For each of 12 films with (100) faces, the table gives band gap, ionisation energy and electron affinity. The values come from calculations with SCAN, carried out in GPAW 26.7.0. The calculations used structures previously relaxed with PBE.

\begin{tabular}{lrrrrr}
\hline
crystal & crystal structure & film & band gap (eV) & ionisation energy (eV) & electron affinity (eV) \\
\hline
GeSn(100) & Pmm2 & 11.0 Å, H-capped & 0.339 & 4.6 & 4.3 \\
Ga2AsP(100) & C2/m & 13.1 Å & 0.345 & 4.8 & 4.4 \\
Al2Ga3As5(100) & Imm2 & 6.1 Å & 0.543 & 5.4 & 4.9 \\
GaIn2N3(100) & I-4m2 & 5.2 Å & 0.617 & 5.4 & 4.8 \\
Si3Ge2Sn(100) & Imm2 & 8.1 Å, H-capped & 1.083 & 4.7 & 3.6 \\
GaAlP2(100) & P-4m2 & 17.5 Å & 1.423 & 5.8 & 4.4 \\
LiAgF2(100) & Pmn2\_1 & 9.4 Å & 1.464 & 6.2 & 4.8 \\
Ga2InAsP2(100) & – & 8 Å, As at the surface & 1.478 & 5.4 & 3.9 \\
Al2Ga3AsP4(100) & Imm2 & 7.9 Å & 1.616 & 5.7 & 4.1 \\
AlGa4P5(100) & Imm2 & 7.8 Å & 1.616 & 5.7 & 4.1 \\
Ga2O3(100) & C2/m & 18.2 Å & 2.503 & 7.4 & 4.9 \\
TiO2(100) & C2/m & 11.7 Å & 3.231 & 7.9 & 4.6 \\
\hline
\end{tabular}

Across the table, the band gap ranges from 0.339 eV for GeSn(100) to 3.231 eV for TiO2(100). Crystals with a higher ionisation energy tend to have a larger band gap. An exception is LiAgF2(100): its ionisation energy is higher than that of Al2Ga3AsP4(100) (6.2 eV against 5.7 eV), but its band gap is smaller (1.464 eV against 1.616 eV). Ionisation energy: 5.4 eV (Al2Ga3As5(100)) against 4.7 eV (Si3Ge2Sn(100)). Band gap: 0.543 eV (Al2Ga3As5(100)) against 1.083 eV (Si3Ge2Sn(100)). Here too the ionisation energy of Al2Ga3As5(100) is higher and its band gap is smaller, contrary to the tendency.